# Calculated volume per atom and longitudinal speed of sound of crystals that contain arsenic

Below are 19 crystals that contain arsenic with their volume per atom and longitudinal speed of sound. The values come from r2SCAN calculations run in the unnamed code.

| crystal | structure | volume per atom (Å³) | longitudinal speed of sound (km/s) |
|---|---|---|---|
| BaSrAsCl | P4/mmm | 33.02 | 4.0 |
| AlInBiAs | Pm | 30.06 | 3.8 |
| CdPbAs2 | I-42d | 29.99 | 3.4 |
| InAs | wurtzite | 28.49 | 4.1 |
| CdSnAs2 | I-42d | 28.37 | 4.0 |
| CdGeAs2 | I-42d | 25.26 | 4.3 |
| AlGaIn2As2P2 | Fmm2 | 24.18 | 5.2 |
| GaInAsP | I2_12_12_1 | 24.10 | 5.0 |
| In5AsP3N | Imm2 | 23.85 | 4.8 |
| Th2AsP | P4/mmm | 23.45 | 3.9 |
| AlGa4InAs3P3 | P1 | 22.37 | 5.5 |
| ZnSiAs2 | I-42d | 21.48 | 5.5 |
| SrTiNiAs2 | I-4m2 | 20.31 | 4.4 |
| Ga5AsP3N | Imm2 | 18.63 | 6.1 |
| Li4Zn4As3P | P-43m | 16.72 | 5.3 |
| Mo2AsP | P-6m2 | 15.25 | 6.9 |
| Fe3As | Pm-3n | 12.37 | 5.3 |
| Al6AsN5 | P31m | 11.90 | 9.4 |
| Li6AsPO8 | Pm | 9.96 | 6.8 |

At one end of the longitudinal speed of sound column stands Al6AsN5 with 9.4 km/s. At the other end stands CdPbAs2 with 3.4 km/s. There is a broad trend in the table. A larger volume per atom tends to go with a lower longitudinal speed of sound, though not in every case. CdGeAs2 and Th2AsP go against this. Although CdGeAs2 has the larger volume per atom of the two (25.26 Å³ and 23.45 Å³), its longitudinal speed of sound of 4.3 km/s is higher than the 3.9 km/s of Th2AsP. The longitudinal speed of sound drops steadily along CdGeAs2 4.3 km/s, CdSnAs2 4.0 km/s, CdPbAs2 3.4 km/s, where one element moves down its group. Crystals that contain nitrogen, 3 in all, average 6.8 km/s in longitudinal speed of sound, against 4.8 km/s for the rest.